None of the values in this table are measured. The maximum atomic spin moment and gap between filled and empty levels of these 6 phosphorus-doped crystals that contain oxygen come from r2SCAN calculations carried out in VASP. The structures used here had already been relaxed with another method, PBE.

```
crystal     crystal structure                     defect  max. spin moment of an atom (μB)  gap between filled and empty levels (eV)
Sr3Ti2SnO9             P4/mmm  P-doped, cell of 30 atoms                             0.330                                       0.0
Li8S3O                  Pm-3m  P-doped, cell of 48 atoms                             0.303                                       0.0
ZrTiPb2O6                Pmm2  P-doped, cell of 30 atoms                             0.306                                       0.3
TeO2                 P4_32_12  P-doped, cell of 24 atoms                             0.336                                       0.4
Ba2ZrHfO6              P4/mmm  P-doped, cell of 30 atoms                             0.335                                       0.6
TaNbO5                   P2/m  P-doped, cell of 28 atoms                             0.367                                       0.7
```

In most cases, going to a crystal with a larger maximum atomic spin moment also brings a larger gap between filled and empty levels. A counterexample is P-doped Sr3Ti2SnO9, which has a larger maximum atomic spin moment than P-doped ZrTiPb2O6 (0.330 μB against 0.306 μB) and still a gap between filled and empty levels that is smaller (0.0 eV against 0.3 eV).